Crystals that contain oxygen: refractive index and static permittivity

The refractive index and static permittivity given here for 9 crystals that contain oxygen are results of r2SCAN calculations carried out with the unnamed code.

| crystal | long-wavelength refractive index | static relative permittivity |
|---|---|---|
| Hf3SnO8 (I-42m) | 2.16 | 93.30 |
| Ba2TiSnO6 (Fm-3m) | 2.21 | 29.71 |
| YScNb2O8 (I-4) | 2.19 | 26.36 |
| La2O3 (P-3m1) | 2.11 | 26.07 |
| BaSnO3 (cubic perovskite) | 2.09 | 18.30 |
| ScBO3 (R-3c) | 1.90 | 13.11 |
| GeO2 (rutile) | 2.00 | 12.86 |
| CaMgC2O6 (R-3) | 1.63 | 7.47 |
| RbReO4 (I4_1/a) | 1.60 | 4.84 |

The highest refractive index in the table is found for Ba2TiSnO6 (2.21), the lowest for RbReO4 (1.60). Where the refractive index is higher, the static permittivity is usually higher too. An exception is Ba2TiSnO6: its refractive index is higher than that of Hf3SnO8 (2.21 against 2.16), yet its static permittivity is lower (29.71 against 93.30).